**Calculated values for crystals that contain silicon, density and mean nearest-neighbour distance**

The following table gives calculated density and mean nearest-neighbour distance for 13 crystals that contain silicon. The calculations used PBEsol and were carried out in VASP.

```
crystal                density (g/cm³)  mean nearest-neighbour distance (Å)
ZnSiO3 (Cm)                        4.7                               1.7423
Si3Ge2SnN8 (C2)                    5.0                               1.7719
HfSiGeN4 (P2_1/m)                  6.2                               1.8155
CoNiIrSi6 (I4mm)                   6.5                               2.3316
Ni4Si3Ge (P2_1/m)                  6.7                               2.2803
RuSiGe (half-Heusler)              7.0                               2.4910
Ni3Si2Ge (P2_1/m)                  7.1                               2.3396
Ta3NbSi4C8 (I-4m2)                 7.2                               1.9613
Fe6Si2GeSn3 (P-6m2)                7.6                               2.4502
Hf2SiGeO8 (Cmmm)                   7.7                               1.8713
SiPb (NiAs type)                   8.0                               2.9122
Nb4NiSi (P4/mcc)                   8.1                               2.5504
Ir3RuSi8 (Cmmm)                    8.2                               2.4417
```

Sorting by density and by mean nearest-neighbour distance gives broadly similar orders, since crystals with a higher density tend to have a larger mean nearest-neighbour distance. A counterexample: Hf2SiGeO8 (density 7.7 g/cm³, mean nearest-neighbour distance 1.8713 Å) and RuSiGe (density 7.0 g/cm³, mean nearest-neighbour distance 2.4910 Å). The density of Hf2SiGeO8 is higher, yet its mean nearest-neighbour distance is smaller.

Of the crystals listed, Ir3RuSi8 has the highest density (8.2 g/cm³) and ZnSiO3 has the lowest density (4.7 g/cm³). Compare Fe6Si2GeSn3 (density 7.6 g/cm³) with Hf2SiGeO8 (density 7.7 g/cm³). The density is nearly the same, yet the mean nearest-neighbour distance is 2.4502 Å in one case and 1.8713 Å in the other.